**Results for crystals of space group Cmmm: minimum direct gap, formation energy and effective hole mass**

For 6 crystals of space group Cmmm, I calculated the minimum direct gap, formation energy and effective hole mass with PBE in VASP, and the results are in the table below.

| crystal | minimum direct gap (eV) | formation energy (eV/atom) | hole mass (mₑ) |
|---|---|---|---|
| Mg5ZnS6 | 1.6 | -1.272 | 0.566 |
| SrCaTi2O6 | 2.1 | -3.140 | 1.165 |
| Si3SnO8 | 3.1 | -2.263 | 1.402 |
| Nb2O5 | 2.2 | -2.689 | 2.098 |
| Ta2O5 | 2.8 | -2.854 | 2.232 |
| Ca3PbF8 | 5.1 | -3.531 | 4.591 |

- Mg5ZnS6 has the highest formation energy in the table, at -1.272 eV/atom, and Ca3PbF8 the lowest, at -3.531 eV/atom.
- There is a tendency for a higher formation energy to come with a smaller effective hole mass.
- Nb2O5 and SrCaTi2O6 go the other way. The formation energy is -2.689 eV/atom for Nb2O5 and -3.140 eV/atom for SrCaTi2O6, so higher for Nb2O5, but the effective hole mass of Nb2O5 is larger, 2.098 mₑ against 1.165 mₑ.